A table of formation energy and volume per atom for crystals that contain terbium

Using PBE in VASP 6.6.1, we calculated the formation energy and volume per atom of 11 crystals that contain terbium, and the results are listed below. The mean atomic mass is not a calculated result. It follows directly from the formula.

```
crystal              formation energy (eV/atom)  volume per atom (Å³)  mean atomic mass (u)
Tb4Fe7Sn6 (Im-3m)                        -0.173                 19.30                102.29
TbFeNi2Sn2 (Amm2)                        -0.322                 17.81                 94.93
Tb2Zn2Fe5 (R-3m)                         -0.104                 15.89                 80.87
TbV3Ga2 (P-62m)                          -0.100                 17.62                 75.20
TbFe10Mo2 (Immm)                         -0.008                 13.27                 69.94
TbMn2Al2Ga (Cmcm)                        -0.239                 17.33                 65.42
Tb2Cr6AsP4 (I4/mmm)                      -0.550                 15.51                 63.74
TbMg2Co9 (P6_3/mmc)                      -0.069                 13.52                 61.49
TbAl9Ni3 (R32)                           -0.524                 16.19                 44.45
TbFe4P12 (Im-3)                          -0.617                 13.86                 44.35
TbCoB4 (Pbam)                            -0.580                  9.54                 43.52
```

In most cases, the crystals with a higher mean atomic mass also show a larger volume per atom. Counterexample: TbFe10Mo2, mean atomic mass 69.94 u, volume per atom 13.27 Å³, against TbAl9Ni3, mean atomic mass 44.45 u, volume per atom 16.19 Å³. The mean atomic mass is higher for TbFe10Mo2, the volume per atom smaller.